Here we look at 12 crystals with the Heusler structure. Their lattice parameter a and density, given in the table, come from calculations with CHGNet 0.3.0 carried out in the chgnet package. The mean atomic mass in the table is not a result of the calculations but follows directly from the formula.

```
crystal  mean atomic mass (u)   a (Å)  density (g/cm³)
RbTl2Bi                 175.8  8.3240              8.1
ScInAg2                  93.9  6.8049              7.9
LiGa2Pt                  85.4  6.1743              9.6
MnPd2Ge                  85.1  6.2433              9.3
TiAl2Pt                  74.2  6.1978              8.3
LiGa2Pd                  63.2  6.2060              7.0
LiGa2Rh                  62.3  6.1058              7.3
FeCo2Ge                  61.6  5.7285              8.7
LiGa2Ni                  51.3  5.9286              6.5
AlFeCo2                  50.2  5.7015              7.2
MnAlFe2                  48.4  5.6623              7.1
LiAl2Rh                  41.0  6.0263              5.0
```

If we order the crystals by density, the mean atomic mass mostly increases along the list, so a higher density tends to come with a higher mean atomic mass. MnPd2Ge and RbTl2Bi go against this tendency. MnPd2Ge has the higher density (9.3 g/cm³ against 8.1 g/cm³), yet its mean atomic mass is lower: 85.1 u against 175.8 u. One might expect RbTl2Bi, with its heavier atoms, to be the denser crystal. Its atoms, however, occupy more space, with a volume per atom of 36.0 Å³ compared with 15.2 Å³ for MnPd2Ge. Density is the mean atomic mass divided by the volume per atom, and here the larger volume wins, so RbTl2Bi is the less dense. Of all the crystals in the table, LiGa2Pt has the highest density, 9.6 g/cm³, and LiAl2Rh the lowest, 5.0 g/cm³. Averaging the density over the 4 crystals that contain aluminium gives 6.9 g/cm³, compared with 8.1 g/cm³ for the rest. The density increases steadily through the series LiGa2Ni 6.5 g/cm³, LiGa2Pd 7.0 g/cm³, LiGa2Pt 9.6 g/cm³, in which one element descends its group of the periodic table.